## Band gap, density and mean nearest-neighbour distance across crystals of space group I-4m2 that contain tellurium

For 11 crystals of space group I-4m2 that contain tellurium, the table gives band gap, density and mean nearest-neighbour distance. Everything in it was computed with PBEsol in the unnamed code. The mean atomic mass column comes straight from the formula, not from the calculations.

```
crystal      band gap (eV)  density (g/cm³)  mean nearest-neighbour distance (Å)  mean atomic mass (u)
Be4CdTe5               1.6              5.4                                2.474                    79
ZnCd4TeS4              0.4              5.1                                2.506                    77
Zn3Te2Se               1.0              5.6                                2.546                    88
TaTeS                  0.0              8.0                                2.564                   114
Cd5Te3Se2              0.4              5.8                                2.716                   110
Mg2CdHg2Te5            0.5              5.9                                2.797                   120
Mg2Hg3Te5              0.3              6.3                                2.798                   129
GeBi2Te2S2             0.0              6.6                                2.865                   116
GaGeSbTe4              0.0              6.5                                2.890                   111
ScGeSbTe4              0.0              6.0                                2.923                   107
GeSb2Te4               0.0              6.4                                2.968                   118
```

Crystals with a larger mean nearest-neighbour distance mostly have a smaller band gap, though not in every case. One exception is Mg2Hg3Te5 compared with TaTeS: the mean nearest-neighbour distance of Mg2Hg3Te5 is larger (2.798 Å against 2.564 Å), but its band gap is larger, at 0.3 eV against 0.0 eV. GeSb2Te4 has the largest mean nearest-neighbour distance in the table (2.968 Å), and Be4CdTe5 has the smallest mean nearest-neighbour distance (2.474 Å).

One caveat: these calculations say nothing about whether every crystal here can be made, and some are purely hypothetical.